We calculated the density, minimum optical phonon frequency, volume per atom and formation energy of 18 crystals that contain tin with MACE-MPA-0, using MACE 0.3.16. The table collects the results.

| crystal | density (g/cm³) | min. optical phonon at Γ (cm⁻¹) | volume per atom (Å³) | formation energy (eV/atom) |
|---|---|---|---|---|
| SiGeSn2O8 (P3m1) | 2.72 | -214 | 23.756 | -1.74 |
| NaSnP (P4/nmm) | 3.45 | -47 | 27.683 | -0.06 |
| SrSnS3 (P6_3mc) | 3.79 | -109 | 26.498 | -0.92 |
| ScSi4Sn3 (Pm-3m) | 4.87 | -71 | 21.898 | 0.21 |
| Ca2NbSnO6 (I4/m) | 4.94 | -167 | 13.031 | -2.59 |
| Zn2SnTe2Se (Cm) | 5.15 | 18 | 31.378 | -0.38 |
| BaSrSn2Se6 (Imm2) | 5.23 | -46 | 29.738 | -0.91 |
| Zn6SnO7 (Imm2) | 5.57 | 42 | 13.272 | -1.46 |
| KYSn2O6 (I-42m) | 5.78 | -172 | 13.249 | -2.19 |
| Zn2Cd3SnO6 (P3m1) | 6.04 | -32 | 15.636 | -1.23 |
| KLaSn2O6 (I-42m) | 6.22 | -111 | 13.644 | -2.24 |
| Ba3Ti2SnO9 (Amm2) | 6.25 | -250 | 13.647 | -2.92 |
| LiSn2BiO6 (P4/mmm) | 6.81 | -256 | 13.400 | -1.53 |
| ZrHfSn2O6 (P4/mmm) | 6.93 | -175 | 14.456 | -2.50 |
| MgSnPb4Te6 (P-3m1) | 7.18 | 24 | 33.497 | -0.47 |
| HfRuSn2O6 (P4/mmm) | 7.51 | -140 | 13.545 | -1.79 |
| In3Cu4Sn (Pmm2) | 8.12 | 38 | 18.330 | 0.03 |
| CoPdSn2 (Pnnm) | 8.80 | 33 | 18.997 | -0.22 |

Crystals with a higher formation energy mostly have a higher minimum optical phonon frequency too. Zn6SnO7 and ScSi4Sn3 are one counterexample. The formation energy of ScSi4Sn3 (0.21 eV/atom) is higher than that of Zn6SnO7 (-1.46 eV/atom), but the minimum optical phonon frequency of ScSi4Sn3 (-71 cm⁻¹) is lower than that of Zn6SnO7 (42 cm⁻¹). If a phonon frequency in the table is below zero, it is imaginary, and the structure is not stable in this form. That is the convention used throughout.